The table below lists the lattice parameter a and effective electron mass of 7 crystals of space group P3m1, all calculated with rSCAN in VASP.

```
crystal    a (Å)  electron mass (mₑ)
Al3SbAs2    4.13                0.33
Al3As2P     3.96                0.32
LaAlO3      3.50                0.41
In3As2P     4.27                0.02
Sc3Al2BN6   3.24                0.72
Ga3As2P     3.96                0.08
LaBiTe2F2   4.29                0.28
```

Among these crystals, Sc3Al2BN6 has the largest effective electron mass, 0.72 mₑ, and In3As2P the smallest effective electron mass, 0.02 mₑ. Crystals with a larger effective electron mass tend to have a smaller lattice parameter a. Compared with Ga3As2P, Al3SbAs2 has a larger effective electron mass (0.33 mₑ vs. 0.08 mₑ) and still a larger lattice parameter a (4.13 Å vs. 3.96 Å), contrary to the trend. On average, crystals that contain aluminium (4 of them) show an effective electron mass of 0.45 mₑ, and the others one of 0.13 mₑ.